Density of states near the Fermi level, work function and maximum atomic spin moment of films that contain iron

The table below lists the density of states near the Fermi level, work function and maximum atomic spin moment of 8 films that contain iron, all calculated with BLYP in SIESTA. The crystal structures used here had been relaxed beforehand with another method, PBE.

```
crystal          crystal structure                     film  DOS within 0.2 eV of the Fermi level (states/eV per atom)  work function (eV)  max. spin moment of an atom (μB)
FeB(001)                      Pnma                    6.0 Å                                                      0.631               4.159                              2.11
FeCo2Ni2Ru(001)                  –  12 Å, Ru at the surface                                                      1.285               4.697                              2.75
FeCo2Ni2Pd(001)                  –  12 Å, Pd at the surface                                                      1.046               4.669                              2.76
FeCo2Ni2Mo(001)                  –  12 Å, Mo at the surface                                                      1.191               4.305                              2.77
FeNi3(111)              Cu3Au type                    4.1 Å                                                      1.183               4.493                              2.86
FeCoNi(001)                      –  12 Å, Fe at the surface                                                      0.913               4.408                              2.89
Fe2CoPd(110)                P4/mmm                    7.8 Å                                                      0.885               4.043                              3.06
Fe4Co(110)                    I4/m                   13.5 Å                                                      0.691               3.337                              3.06
```

The density of states near the Fermi level and the work function tend to rise together: where the density of states near the Fermi level is higher, the work function is usually larger too. A case that runs against it is FeCo2Ni2Mo(001), whose density of states near the Fermi level of 1.191 states/eV per atom exceeds the 1.046 states/eV per atom of FeCo2Ni2Pd(001), while its work function of 4.305 eV is smaller than the value for FeCo2Ni2Pd(001), 4.669 eV. The density of states near the Fermi level is highest for FeCo2Ni2Ru(001), at 1.285 states/eV per atom, and lowest for FeB(001), at 0.631 states/eV per atom.